The table lists the density, mean nearest-neighbour distance and band gap of 13 crystals that contain silicon, which we calculate with PBEsol+D3(BJ) in SIESTA 5.4.2. We take the mean atomic mass from the formula, not from the calculations.

| crystal | density (g/cm³) | mean atomic mass (u) | mean nearest-neighbour distance (Å) | band gap (eV) |
|---|---|---|---|---|
| SiO2 (I-4m2) | 1.58 | 20 | 1.63 | 6.4 |
| SiO2 (P3_121) | 2.86 | 20 | 1.63 | 5.9 |
| SiO2 (P6_222) | 2.44 | 20 | 1.62 | 5.6 |
| Si3N4 (P6_3/m) | 3.19 | 20 | 1.73 | 4.1 |
| Si3GeO8 (Cmmm) | 4.80 | 24 | 1.78 | 3.6 |
| SrSi6N8 (Imm2) | 3.51 | 25 | 1.78 | 3.0 |
| SiS2 (I-42d) | 2.54 | 31 | 2.15 | 2.3 |
| GeSiC2 (P3m1) | 4.67 | 31 | 1.91 | 2.2 |
| SiGe2PbN4O2 (P1) | 5.58 | 47 | 1.78 | 1.5 |
| SiSnC2 (P-4m2) | 5.52 | 43 | 1.98 | 1.0 |
| Mg2SiPbP4 (I-4) | 3.67 | 51 | 2.36 | 0.8 |
| SiGeSn2O8 (Pmmm) | 6.07 | 39 | 1.91 | 0.6 |
| BaAlSiH (P3m1) | 4.09 | 48 | 2.13 | 0.5 |

SiO2 (I-4m2) has the largest band gap in the table, 6.4 eV, and BaAlSiH has the smallest band gap, 0.5 eV. Crystals with a higher mean atomic mass mostly have a smaller band gap. SiGe2PbN4O2 and SiGeSn2O8 go against this tendency. The mean atomic mass of SiGe2PbN4O2 is higher (47 u against 39 u), yet its band gap is larger (1.5 eV against 0.6 eV).